Calculated Fermi velocity and density of states near the Fermi level of crystals of three elements

For 13 crystals of three elements, Fermi velocity and density of states near the Fermi level were calculated with LDA (VWN) using FLEUR. The results are given below. Structures used here come from an earlier relaxation with PBEsol. The mean atomic mass is not a calculated result. It follows from the chemical formula.

| crystal | mean Fermi velocity (×10⁵ m/s) | mean atomic mass (u) | DOS within 0.2 eV of the Fermi level (states/eV per atom) |
|---|---|---|---|
| Li2MgTl (Heusler) | 10.1 | 60.6 | 0.31 |
| HfNbN2 (P4/mmm) | 8.8 | 74.9 | 0.42 |
| LiGaAu (half-Heusler) | 8.7 | 91.2 | 0.43 |
| LaHfN2 (P4/mmm) | 7.6 | 86.4 | 0.26 |
| ZrTiN2 (P4/mmm) | 7.5 | 41.8 | 0.41 |
| ScAlPd2 (Heusler) | 6.3 | 71.2 | 0.47 |
| Ti2CN (P4/mmm) | 6.1 | 30.4 | 0.31 |
| NiCuSn (P3m1) | 5.7 | 80.3 | 0.56 |
| Ni2PdSn (Heusler) | 5.7 | 85.6 | 0.59 |
| TaSiC2 (R3m) | 3.7 | 58.3 | 0.39 |
| TaCo2Ir (P4/mmm) | 3.2 | 122.8 | 0.81 |
| FeNi2Sb (Heusler) | 2.4 | 73.7 | 1.26 |
| CoNi2Cu (F-43m) | 1.8 | 60.0 | 1.15 |

FeNi2Sb has the highest density of states near the Fermi level, at 1.26 states/eV per atom. LaHfN2 has the lowest, at 0.26 states/eV per atom. Crystals with a higher Fermi velocity tend to have a lower density of states near the Fermi level. The tendency does not hold for LiGaAu compared with Ti2CN. With Fermi velocity values of 8.7 ×10⁵ m/s and 6.1 ×10⁵ m/s, their densities of states near the Fermi level are 0.43 states/eV per atom and 0.31 states/eV per atom, so the density of states near the Fermi level of LiGaAu is higher. The mean density of states near the Fermi level is 0.89 states/eV per atom among the 4 crystals that contain nickel and 0.42 states/eV per atom among the rest.